Calculated lattice parameter a and minimum optical phonon frequency for crystals of space group I4/mmm that contain tungsten

For 11 crystals of space group I4/mmm that contain tungsten the lattice parameter a and minimum optical phonon frequency were computed with PBE, using VASP, and the results are listed below. The mean atomic mass in the table is not a calculated result. It follows directly from the formula.

| crystal | a (Å) | mean atomic mass (u) | min. optical phonon at Γ (cm⁻¹) |
|---|---|---|---|
| Ni2W | 3.0957 | 100.41 | 135 |
| WAs2 | 3.1148 | 111.23 | 108 |
| TaW2Mo2 | 3.1950 | 148.11 | 109 |
| TaW6 | 3.1984 | 183.43 | 79 |
| NbW4 | 3.2014 | 165.65 | 105 |
| Nb2WMo2 | 3.2077 | 112.31 | 100 |
| NbW2 | 3.2151 | 153.53 | 154 |
| WSi2 | 3.2292 | 80.00 | 252 |
| AgW4 | 3.2557 | 168.65 | 90 |
| WGe2 | 3.3440 | 109.70 | 163 |
| Al3W | 3.8356 | 66.20 | 182 |

Looking at the minimum optical phonon frequency, the range runs from 79 cm⁻¹ for TaW6 up to 252 cm⁻¹ for WSi2. Crystals with a higher minimum optical phonon frequency tend to have a lower mean atomic mass, though this is a tendency rather than a strict rule. NbW2 goes against this. Its minimum optical phonon frequency is higher than that of WAs2 (154 cm⁻¹ against 108 cm⁻¹), yet its mean atomic mass is higher (153.53 u against 111.23 u).